The density and mean nearest-neighbour distance shown here were calculated for 11 crystals that contain bromine with UPET at the PET-OMat-S level. The mean atomic mass needs no calculation, since it follows from each formula.

```
crystal     structure  density (g/cm³)  mean atomic mass (u)  mean nearest-neighbour distance (Å)
Li6Br3N         Fm-3m            2.690                    30                                2.233
Na5BrCl4         R-3m            2.332                    34                                2.873
Li3AuBr4       I4/mmm            4.969                    67                                2.746
MoSBr           F-43m            5.357                    69                                2.490
Na3GdBr6           R3            3.607                    71                                2.887
Na3AuBr4       I4/mmm            4.575                    73                                2.961
PbHBrO           Pnma            6.299                    76                                1.797
CsCaBr3      P6_3/mmc            3.420                    83                                3.123
KSn2Br5        I4/mcm            4.141                    85                                2.927
Cs2GaAgBr6      Fm-3m            4.624                    92                                2.895
CsBr        rock salt            3.492                   106                                3.699
```

A larger mean nearest-neighbour distance tends to come with a higher mean atomic mass. Compare Na5BrCl4 and PbHBrO. With 2.873 Å, the mean nearest-neighbour distance of Na5BrCl4 is larger than the 1.797 Å of PbHBrO, yet its mean atomic mass, 34 u, is lower than 76 u.

CsBr and PbHBrO mark the two ends of the range in mean nearest-neighbour distance, with 3.699 Å and 1.797 Å. For Na5BrCl4 the mean nearest-neighbour distance is 2.873 Å, for Na3GdBr6 it is 2.887 Å, almost the same. The mean atomic mass, by contrast, is 34 u for Na5BrCl4 and 71 u for Na3GdBr6.